Calculated gap between filled and empty levels, maximum shift of a host atom and outward shift of the neighbours of point defects in crystals that contain tungsten

The following table contains the gap between filled and empty levels, maximum shift of a host atom and outward shift of the neighbours of 19 point defects in crystals that contain tungsten. All values are calculated, using PBE+D3(BJ) in GPAW.

```json
[
  {"crystal": "W4Se5S3", "crystal structure": "Pm", "defect": "W vacancy (site 2 of 4), cell of 23 atoms", "gap between filled and empty levels (eV)": 0.000, "max. shift of a host atom (Å)": 0.45, "mean outward shift of neighbours (Å)": -0.015},
  {"crystal": "WMo3Se5S3", "crystal structure": "P3m1", "defect": "Se-on-Mo antisite (site 1 of 3), cell of 36 atoms", "gap between filled and empty levels (eV)": 0.000, "max. shift of a host atom (Å)": 0.20, "mean outward shift of neighbours (Å)": 0.135},
  {"crystal": "W4TeSe7", "crystal structure": "P3m1", "defect": "W vacancy (site 3 of 4), cell of 35 atoms", "gap between filled and empty levels (eV)": 0.000, "max. shift of a host atom (Å)": 0.16, "mean outward shift of neighbours (Å)": -0.084},
  {"crystal": "WTeS", "crystal structure": "P-6m2", "defect": "Te-on-W antisite (next to 6 S), cell of 24 atoms", "gap between filled and empty levels (eV)": 0.000, "max. shift of a host atom (Å)": 0.14, "mean outward shift of neighbours (Å)": 0.135},
  {"crystal": "W2Mo2Se3S5", "crystal structure": "Pm", "defect": "Se-on-Mo antisite (next to 5 S and 1 Se), cell of 24 atoms", "gap between filled and empty levels (eV)": 0.000, "max. shift of a host atom (Å)": 0.13, "mean outward shift of neighbours (Å)": 0.074},
  {"crystal": "WMoP2Cl2", "crystal structure": "P3m1", "defect": "P vacancy (next to 3 Mo), cell of 23 atoms", "gap between filled and empty levels (eV)": 0.000, "max. shift of a host atom (Å)": 0.12, "mean outward shift of neighbours (Å)": -0.006},
  {"crystal": "WSe2", "crystal structure": "P6_3/mmc", "defect": "W vacancy, −4.5% biaxial strain in the (0001) plane, cell of 23 atoms", "gap between filled and empty levels (eV)": 0.000, "max. shift of a host atom (Å)": 0.10, "mean outward shift of neighbours (Å)": -0.099},
  {"crystal": "WMoTeS3", "crystal structure": "P3m1", "defect": "Te vacancy, cell of 23 atoms", "gap between filled and empty levels (eV)": 0.086, "max. shift of a host atom (Å)": 0.09, "mean outward shift of neighbours (Å)": -0.065},
  {"crystal": "WSeS", "crystal structure": "P-6m2", "defect": "W vacancy (next to 6 Se), cell of 23 atoms", "gap between filled and empty levels (eV)": 0.000, "max. shift of a host atom (Å)": 0.09, "mean outward shift of neighbours (Å)": -0.084},
  {"crystal": "WMoSe4", "crystal structure": "P-6m2", "defect": "Mo vacancy, −1.6% biaxial strain in the (0001) plane, cell of 23 atoms", "gap between filled and empty levels (eV)": 0.000, "max. shift of a host atom (Å)": 0.08, "mean outward shift of neighbours (Å)": -0.084},
  {"crystal": "WMo3Se2S6", "crystal structure": "P3m1", "defect": "S vacancy (site 4 of 6), cell of 35 atoms", "gap between filled and empty levels (eV)": 0.000, "max. shift of a host atom (Å)": 0.08, "mean outward shift of neighbours (Å)": -0.005},
  {"crystal": "WS2", "crystal structure": "P6_3/mmc", "defect": "W vacancy, cell of 23 atoms", "gap between filled and empty levels (eV)": 0.000, "max. shift of a host atom (Å)": 0.08, "mean outward shift of neighbours (Å)": -0.001},
  {"crystal": "WMoS4", "crystal structure": "R3m", "defect": "S vacancy (site 3 of 4), cell of 23 atoms", "gap between filled and empty levels (eV)": 0.402, "max. shift of a host atom (Å)": 0.05, "mean outward shift of neighbours (Å)": -0.039},
  {"crystal": "W2SeS3", "crystal structure": "P-3m1", "defect": "Se-on-S antisite (site 2 of 3), cell of 36 atoms", "gap between filled and empty levels (eV)": 0.688, "max. shift of a host atom (Å)": 0.04, "mean outward shift of neighbours (Å)": 0.038},
  {"crystal": "W3MoTe2Se6", "crystal structure": "Pm", "defect": "Se-on-Te antisite (next to 3 W), cell of 24 atoms", "gap between filled and empty levels (eV)": 0.789, "max. shift of a host atom (Å)": 0.04, "mean outward shift of neighbours (Å)": -0.037},
  {"crystal": "WMo3Se3S5", "crystal structure": "P3m1", "defect": "S-on-Se antisite (site 2 of 3), cell of 36 atoms", "gap between filled and empty levels (eV)": 0.608, "max. shift of a host atom (Å)": 0.03, "mean outward shift of neighbours (Å)": -0.031},
  {"crystal": "W3MoSe6S2", "crystal structure": "Pm", "defect": "Mo-on-W antisite (site 2 of 3), cell of 24 atoms", "gap between filled and empty levels (eV)": 0.771, "max. shift of a host atom (Å)": 0.01, "mean outward shift of neighbours (Å)": -0.003},
  {"crystal": "WMoSe2S2", "crystal structure": "P3m1", "defect": "W-on-Mo antisite (next to 6 Se), cell of 36 atoms", "gap between filled and empty levels (eV)": 0.733, "max. shift of a host atom (Å)": 0.01, "mean outward shift of neighbours (Å)": 0.005},
  {"crystal": "W3MoS8", "crystal structure": "Pmm2", "defect": "Mo-on-W antisite (site 1 of 3), cell of 24 atoms", "gap between filled and empty levels (eV)": 0.795, "max. shift of a host atom (Å)": 0.01, "mean outward shift of neighbours (Å)": -0.002}
]
```

On the whole, the maximum shift of a host atom is smaller where the gap between filled and empty levels is larger, though the tendency is not strict. The tendency does not hold for the Te vacancy in WMoTeS3 and the Mo vacancy in WMoSe4. Although the gap between filled and empty levels of the Te vacancy in WMoTeS3 is larger (0.086 eV, compared with 0.000 eV), its maximum shift of a host atom of 0.09 Å is larger than the 0.08 Å of the Mo vacancy in WMoSe4.